Tabulated effective electron masses of crystals that contain zinc

For 13 crystals that contain zinc, the effective electron masses were calculated with GLLB-SC in GPAW 26.7.0. The results are given in the following table. Structural relaxation was carried out in advance with PBEsol, not with the method used for the values reported here. The mean atomic mass is included for reference. It is determined by the formula, not by the calculations.

\begin{tabular}{lrrr}
\hline
crystal & structure & mean atomic mass (u) & electron mass (mₑ) \\
\hline
Mg3ZnF8 & Pmmm & 24.2 & 0.737 \\
MgZnF4 & I4\_1md & 27.6 & 0.591 \\
ZnSiO3 & Ibam & 28.3 & 0.515 \\
ZnSiN2 & R3m & 30.4 & 0.264 \\
MgZnO2 & P3m1 & 30.4 & 0.333 \\
ZnO & rock salt & 40.7 & 0.224 \\
ZnCd2F6 & Immm & 44.9 & 0.465 \\
Mg3Zn3Se2S4 & R3 & 46.3 & 0.198 \\
Zn3CdSeS3 & P3m1 & 60.5 & 0.173 \\
Zn2Cd2SeS3 & Cm & 66.3 & 0.169 \\
ZnCdSeS & Pmm2 & 72.2 & 0.143 \\
Zn2TeSe & P3m1 & 84.3 & 0.122 \\
ZnTe & wurtzite & 96.5 & 0.105 \\
\hline
\end{tabular}

Of the crystals in the table, Mg3ZnF8 has the largest effective electron mass, at 0.737 mₑ, and ZnTe has the smallest, at 0.105 mₑ. A tendency is apparent: where the effective electron mass is larger, the mean atomic mass is usually lower. This does not hold for ZnCd2F6 and ZnSiN2. The effective electron mass is 0.465 mₑ for ZnCd2F6 and 0.264 mₑ for ZnSiN2, whereas the mean atomic mass is 44.9 u for ZnCd2F6 and 30.4 u for ZnSiN2, so that the mean atomic mass of ZnCd2F6 is higher. Separating the 3 crystals that contain fluorine from the rest gives mean effective electron masses of 0.598 mₑ and 0.225 mₑ, respectively. Whether all of these crystals can be made is not shown by calculations of this kind. Several may exist only on paper.